# Table of densities of states near the Fermi level for crystals that contain cadmium

The values in the table are computed ones: the densities of states near the Fermi level of 12 crystals that contain cadmium, from PBE runs in FLEUR. Before these calculations, the structures had already been relaxed with PBEsol. We list the mean atomic mass as well, but it is fixed by the formula and not computed in these runs.

```
crystal      structure  DOS within 0.2 eV of the Fermi level (states/eV per atom)  mean atomic mass (u)
Al7Cd           P4/mmm                                                      0.421                    38
ZnCd2SnO4         P3m1                                                      0.090                    59
LiCdCu6         P4/mmm                                                      0.314                    63
LiCd3       Cu3Au type                                                      0.337                    86
TiCdPd2         P4/mmm                                                      0.821                    93
LiCdAg6         P4/mmm                                                      0.289                    96
Cd2TeS          P4/mmm                                                      0.199                    96
CdPd5Se         P4/mmm                                                      0.279                   103
CdAg3         P6_3/mmc                                                      0.225                   109
La2CdPd4Pb       P-3m1                                                      0.586                   128
LiCdAu6         P4/mmm                                                      0.308                   163
Cd2Au3            C2/m                                                      0.267                   163
```

Knowing the mean atomic mass of a crystal in this table tells you little about its density of states near the Fermi level. If we split the table into the 3 crystals that contain palladium and the rest, the mean density of states near the Fermi level comes out at 0.562 states/eV per atom and 0.272 states/eV per atom respectively.